The table below collects the calculated band gap on the k-point mesh and maximum atomic spin moment of 9 crystals of space group I4/mmm, obtained with r2SCAN in VASP. Before these calculations, the structures were relaxed with another method, PBE+U. Gaps under 0.1 eV are given as zero.

| crystal | gap on the k-point mesh (eV) | max. spin moment of an atom (μB) |
|---|---|---|
| Rb2NaFe2F7 | 1.3 | 3.66 |
| Ba5Cr2BiO10 | 0.0 | 2.46 |
| Cs2RbMnF6 | 0.9 | 3.74 |
| BaLa2Ni2O7 | 0.0 | 1.11 |
| Sr4Ti2CrO10 | 0.0 | 2.01 |
| Cs2KMnF6 | 1.0 | 3.74 |
| Ca4VMn2O10 | 0.0 | 3.13 |
| La4Ni3O10 | 0.0 | 1.33 |
| Ba4Cr3O10 | 0.0 | 2.42 |

Averaged over the 6 crystals that contain oxygen, the maximum atomic spin moment comes to 2.08 μB, while the others average 3.71 μB. A larger band gap on the k-point mesh is, for the most part, accompanied by a larger maximum atomic spin moment. Against this tendency, Rb2NaFe2F7 has a larger band gap on the k-point mesh than Cs2RbMnF6 (1.3 eV against 0.9 eV) but a smaller maximum atomic spin moment (3.66 μB against 3.74 μB).